We calculated the bulk modulus and formation energy of 12 crystals of three elements with SevenNet-0 in SevenNet 0.13.0, and the table collects the results.

| crystal | structure | bulk modulus (GPa) | formation energy (eV/atom) |
|---|---|---|---|
| TaZn2N3 | C2/m | 191.32 | −0.415 |
| PrLuSn6 | P4/mmm | 55.25 | −0.444 |
| NbW2Si6 | Fmmm | 203.98 | −0.419 |
| Mg2CdAu | Heusler | 63.99 | −0.368 |
| Ni2SiGe | Pmc2_1 | 148.39 | −0.396 |
| Co3Cu4Pt | P3m1 | 160.98 | 0.063 |
| Si8Ge5C | R3m | 75.97 | 0.165 |
| MgTiO3 | C2/c | 104.79 | −2.944 |
| MgPtO2 | R-3m | 91.63 | −1.412 |
| LiNbS2 | P-3m1 | 65.26 | −1.035 |
| HgSbTe2 | P-6m2 | 31.45 | −0.059 |
| MgGeN2 | R-3m | 187.05 | −0.381 |

The bulk modulus and the formation energy vary here without a clear connection. The 4 crystals that contain magnesium have a mean formation energy of −1.276 eV/atom, the others one of −0.318 eV/atom. The highest formation energy belongs to Si8Ge5C, at 0.165 eV/atom. The lowest belongs to MgTiO3, at −2.944 eV/atom.